Table: volume per atom, net spin moment per atom, formation energy and lattice parameter c of crystals of space group P-6 that contain phosphorus

Entries: 7 crystals of space group P-6 that contain phosphorus. Columns: volume per atom, net spin moment per atom, formation energy and lattice parameter c, as calculated with PBE+U in VASP 6.6.1.

```
crystal       volume per atom (Å³)  net moment per atom (μB)  formation energy (eV/atom)  c (Å)
Eu2Ni12As4P3                 13.65                       0.0                      -0.537   3.81
Gd2Ni12As4P3                 13.36                       0.0                      -0.620   3.79
Gd2Ni12P7                    12.51                       0.0                      -0.763   3.70
Gd2Fe12P7                    12.17                       0.7                      -0.702   3.66
Eu2Mn12P7                    13.18                       0.2                      -0.568   3.63
GdZrCo12P7                   11.85                       0.1                      -0.795   3.57
Gd2Mn12As3P4                 13.76                       0.5                      -0.542   3.56
```

Of all entries, Eu2Ni12As4P3 has the largest lattice parameter c at 3.81 Å, while Gd2Mn12As3P4 has the smallest at 3.56 Å. The lattice parameter c tends to fall as the net spin moment per atom rises, with some exceptions.

Not every pair follows this. For Gd2Fe12P7 the net spin moment per atom is 0.7 μB, for GdZrCo12P7 it is 0.1 μB, yet the lattice parameter c of Gd2Fe12P7, at 3.66 Å, is larger than the 3.57 Å of GdZrCo12P7. Of the entries, 3 contain nickel. Their lattice parameter c averages 3.77 Å, that of the others 3.60 Å.